Minimum optical phonon frequency and Poisson's ratio in crystals of four elements

Below are minimum optical phonon frequency and Poisson's ratio for 9 crystals of four elements. The values come from SevenNet-0 calculations run in SevenNet. The mean atomic mass is not a calculated result. It follows from the formula.

\begin{tabular}{lrrrr}
\hline
crystal & structure & mean atomic mass (u) & min. optical phonon at Γ (cm⁻¹) & Poisson's ratio \\
\hline
Ca2FeMoSi2 & P-4m2 & 48 & 117.43 & 0.239 \\
SiGeSnO6 & Cc & 35 & 83.94 & 0.256 \\
MnNi5PdPt & Pmmm & 81 & 70.83 & 0.348 \\
Ba2NbInO6 & Amm2 & 58 & 71.95 & 0.280 \\
ZrHf2NbN4 & P4/mmm & 75 & -66.35 & 0.355 \\
MgZn2SnO4 & C2/m & 42 & -133.52 & 0.350 \\
HfTiRuN3 & Imm2 & 62 & 72.57 & 0.392 \\
ZrRuPb2O6 & C2/m & 70 & 21.23 & 0.343 \\
Hf2TiNbO8 & P1 & 52 & 101.04 & 0.291 \\
\hline
\end{tabular}

- The table shows a tendency: a higher minimum optical phonon frequency goes mostly with a lower Poisson's ratio.
- HfTiRuN3 and ZrRuPb2O6 go against this. HfTiRuN3 has the higher minimum optical phonon frequency (72.57 cm⁻¹ against 21.23 cm⁻¹), yet its Poisson's ratio is higher: 0.392 against 0.343.
- The minimum optical phonon frequency of Ba2NbInO6 (71.95 cm⁻¹) hardly differs from that of HfTiRuN3 (72.57 cm⁻¹). Their Poisson's ratio, at 0.280 and 0.392, differs a good deal.
- HfTiRuN3 has the highest Poisson's ratio in the table, 0.392. Ca2FeMoSi2 has the lowest, 0.239.

Imaginary frequencies appear in the table as negative values. Where one occurs, the structure is not stable as given.